Calculations with r2SCAN in VASP 6.6.1 gave the density, minimum direct gap and mean nearest-neighbour distance of 8 crystals of space group Cmcm that contain oxygen, which are listed here. The mean atomic mass is derived from the formula of each crystal and is not a calculated quantity.

```
crystal,density (g/cm³),mean atomic mass (u),minimum direct gap (eV),mean nearest-neighbour distance (Å)
Na2CrO4,2.836,23.14,2.888,1.84
CaTiO3,4.013,27.19,2.575,2.04
MgZr2O5,4.418,35.84,4.993,2.03
NaNbO3,4.629,32.78,2.241,2.07
CaSn2O5,5.172,44.69,2.261,2.06
BaCaZr2O6,5.396,45.59,4.020,2.20
CsAuO,6.215,115.29,1.947,2.35
CaHf2O5,6.886,59.63,5.387,2.05
```

Crystals with a larger mean nearest-neighbour distance tend to have a higher density. The tendency does not hold for NaNbO3 and CaHf2O5. Although NaNbO3 has the larger mean nearest-neighbour distance, 2.07 Å compared with 2.05 Å, its density of 4.629 g/cm³ is lower than the 6.886 g/cm³ of CaHf2O5. CsAuO shows the largest mean nearest-neighbour distance, 2.35 Å, while Na2CrO4 shows the smallest mean nearest-neighbour distance, 1.84 Å.